This memo covers 8 crystals that contain mercury. Their density and mean nearest-neighbour distance come from SCAN calculations run in VASP and are given in the table that follows.

```
crystal,structure,density (g/cm³),mean nearest-neighbour distance (Å)
Hg3Sb,Pmmm,11.71,3.15
CsHgCl3,cubic perovskite,4.88,2.88
HgTe,wurtzite,7.96,2.81
MgHgTe2,I-42d,5.89,2.79
CdHgSeS,R3m,6.48,2.57
Cd5HgS6,Pm,5.23,2.54
HgF2,fluorite,9.28,2.40
Mg3HgO4,Cmmm,6.58,2.13
```

No clear trend links density to mean nearest-neighbour distance in this set of crystals.